Below you find the band gap, ionisation energy and electron affinity for 8 films that contain oxygen. The numbers are calculated values. We used HSE03 in VASP 6.6.1. The crystal structures were relaxed beforehand with a different method, PBEsol.

| crystal | crystal structure | film | band gap (eV) | ionisation energy (eV) | electron affinity (eV) |
|---|---|---|---|---|---|
| MgO(10-10) | wurtzite | 14.3 Å | 4.12 | 6.4 | 2.26 |
| MgZnO2(110) | P4/mmm | 4.2 Å | 2.54 | 5.4 | 2.87 |
| Sc2O3(0001) | – | 7 Å, O at the surface | 6.36 | 9.4 | 3.01 |
| Cu2O(111) | Pn-3m | 9.8 Å | 1.65 | 5.5 | 3.89 |
| Ag6TeO6(11-20) | R-3 | 10.3 Å | 1.13 | 5.6 | 4.45 |
| CoSbO4(110) | Imma | 6.3 Å | 2.72 | 7.3 | 4.61 |
| GeO2(100) | rutile | 11.1 Å | 3.66 | 9.6 | 5.92 |
| GeSnO4(010) | P2_1/c | 9.3 Å | 3.12 | 9.2 | 6.07 |

Crystals with a higher ionisation energy tend to have a larger band gap as well. Ag6TeO6(11-20) and MgZnO2(110) break the pattern. Ag6TeO6(11-20) has the higher ionisation energy, at 5.6 eV against 5.4 eV. Its band gap, 1.13 eV, is smaller than the 2.54 eV of MgZnO2(110). The largest band gap belongs to Sc2O3(0001) (6.36 eV). The smallest band gap belongs to Ag6TeO6(11-20) (1.13 eV).